Values of lattice parameter c, volume per atom and density for 13 crystals of space group Amm2 that contain antimony are given below. They were calculated with SIESTA at the PBEsol level. Mean atomic mass comes from the chemical formula, not from the calculations.

| crystal | c (Å) | volume per atom (Å³) | density (g/cm³) | mean atomic mass (u) |
|---|---|---|---|---|
| AgAu2Sb | 9.84 | 18.91 | 13.69 | 155.9 |
| Mg6CuSb | 11.11 | 20.98 | 3.28 | 41.4 |
| Mg6AuSb | 11.04 | 21.36 | 4.51 | 58.1 |
| Al2In4B2SbAs7 | 11.75 | 23.81 | 5.15 | 73.8 |
| AlGa3Sb2P2 | 11.67 | 24.62 | 4.57 | 67.7 |
| Ga4SbAs3 | 11.65 | 24.74 | 5.25 | 78.2 |
| Al4SbAs3 | 11.66 | 24.85 | 3.80 | 56.8 |
| Ga2In2SbP3 | 11.78 | 25.12 | 4.82 | 73.0 |
| AlIn3Sb2P2 | 12.28 | 28.80 | 4.88 | 84.6 |
| In4SbAs3 | 12.47 | 30.35 | 5.51 | 100.7 |
| GaIn3Sb3P | 12.60 | 31.14 | 5.40 | 101.3 |
| GaIn3Sb3As | 12.70 | 31.96 | 5.55 | 106.8 |
| GaIn3Sb4 | 12.89 | 33.46 | 5.59 | 112.7 |

A larger lattice parameter c tends to go with a larger volume per atom. This is a tendency, not a strict rule. Compare Al2In4B2SbAs7 with Ga4SbAs3. The lattice parameter c is 11.75 Å for Al2In4B2SbAs7 and 11.65 Å for Ga4SbAs3. The volume per atom is 23.81 Å³ for Al2In4B2SbAs7 and 24.74 Å³ for Ga4SbAs3, so Al2In4B2SbAs7 has the smaller volume per atom despite its larger lattice parameter c. The largest lattice parameter c is found for GaIn3Sb4, with 12.89 Å. The smallest is found for AgAu2Sb, with 9.84 Å.